Calculated band gap, ionisation energy and electron affinity of films with (11-20) faces

The table below gives band gap, ionisation energy and electron affinity for 13 films with (11-20) faces. All values were obtained from revPBE+D3(BJ) calculations carried out in VASP. The calculations start from structures that had been relaxed with PBE.

```
crystal	crystal structure	film	band gap (eV)	ionisation energy (eV)	electron affinity (eV)
AlBAs2(11-20)	R3m	7.4 Å	0.7	5.03	4.3
CaAl2Ge2(11-20)	P-3m1	4.2 Å	0.8	4.28	3.5
GaAlAs2(11-20)	R3m	12.2 Å	1.0	5.05	4.0
Ge3Sn(11-20)	R3m	6.4 Å, H-capped	1.0	4.60	3.6
AlGaCu2O4(11-20)	P-3m1	7.4 Å	0.9	4.58	3.7
AlGaInAs3(11-20)	P3m1	4.2 Å	1.8	5.24	3.5
MgCdSeS(11-20)	R3m	8.4 Å	2.3	6.08	3.8
Cd2SeS(11-20)	P3m1	6.4 Å	1.9	5.85	3.9
MgZnSeS(11-20)	P3m1	6.0 Å	2.8	6.00	3.2
GaIn2SbAs2(11-20)	P3m1	4.4 Å	1.3	4.93	3.6
Zn2SeS(11-20)	R3m	7.9 Å	2.2	5.81	3.6
In2SbP(11-20)	R3m	8.9 Å	0.9	4.76	3.9
AlInAs2(11-20)	R3m	6.3 Å	0.5	5.07	4.6
```

The values of the band gap span a range between AlInAs2(11-20), at 0.5 eV, and MgZnSeS(11-20), at 2.8 eV. The band gap and the ionisation energy broadly rise together: a larger band gap usually goes with a higher ionisation energy. Ge3Sn(11-20) runs against this trend. Its band gap is larger than that of AlInAs2(11-20) (1.0 eV against 0.5 eV), yet its ionisation energy is lower (4.60 eV against 5.07 eV). Averaged over the 4 crystals that contain selenium, the band gap is 2.3 eV. For the remaining crystals, the average is 1.0 eV.